## Calculated minimum direct gap, mean nearest-neighbour distance and ionisation energy of films with (11-20) faces that contain tellurium

For 11 films with (11-20) faces that contain tellurium, the minimum direct gap, mean nearest-neighbour distance and ionisation energy were calculated with LDA, using SIESTA 5.4.2, and the results are collected in the following table.

| crystal | crystal structure | film | minimum direct gap (eV) | mean nearest-neighbour distance (Å) | ionisation energy (eV) |
|---|---|---|---|---|---|
| CaPbTe2(11-20) | – | 9 Å, Te at the surface | 1.7 | 3.0368 | 4.82 |
| CaPbTeSe(11-20) | – | 9 Å, Se at the surface | 1.7 | 2.9238 | 4.71 |
| GeTe(11-20) | – | 13 Å, Ge at the surface | 0.7 | 2.7855 | 5.06 |
| MgCdTeS(11-20) | R3m | 4.3 Å | 2.7 | 2.4834 | 6.09 |
| Ge2TeS(11-20) | R3m | 10.0 Å | 0.6 | 2.5256 | 4.87 |
| MgCdTe2(11-20) | P3m1 | 11.4 Å | 2.0 | 2.7525 | 5.75 |
| Ge2PbTe3(11-20) | – | 13 Å, Pb at the surface | 0.5 | 2.8921 | 4.37 |
| CaPbTeS(11-20) | – | 9 Å, S at the surface | 1.5 | 2.8280 | 4.66 |
| Ge2SnTe3(11-20) | – | 13 Å, Sn at the surface | 0.2 | 2.8662 | 4.38 |
| CdGe2Te3(11-20) | – | 13 Å, Cd at the surface | 0.9 | 2.7841 | 4.93 |
| Cd2TeSe(11-20) | P3m1 | 6.7 Å | 1.8 | 2.6353 | 5.80 |

Within this set, the highest ionisation energy belongs to MgCdTeS(11-20) (6.09 eV), while the lowest ionisation energy is found for Ge2PbTe3(11-20) (4.37 eV). A higher ionisation energy is, for the most part, accompanied by a smaller mean nearest-neighbour distance. CaPbTe2(11-20) departs from this tendency. Its ionisation energy is higher than that of Ge2SnTe3(11-20) (4.82 eV against 4.38 eV), yet its mean nearest-neighbour distance is larger (3.0368 Å against 2.8662 Å). Another such case is that of GeTe(11-20) and Ge2TeS(11-20). The ionisation energy of GeTe(11-20), 5.06 eV, is higher than that of Ge2TeS(11-20), 4.87 eV, whereas the mean nearest-neighbour distance of GeTe(11-20) (2.7855 Å) is larger than that of Ge2TeS(11-20) (2.5256 Å). Of the crystals in the table, 4 contain cadmium. Their mean ionisation energy is 5.64 eV, while that of the remaining crystals is 4.70 eV.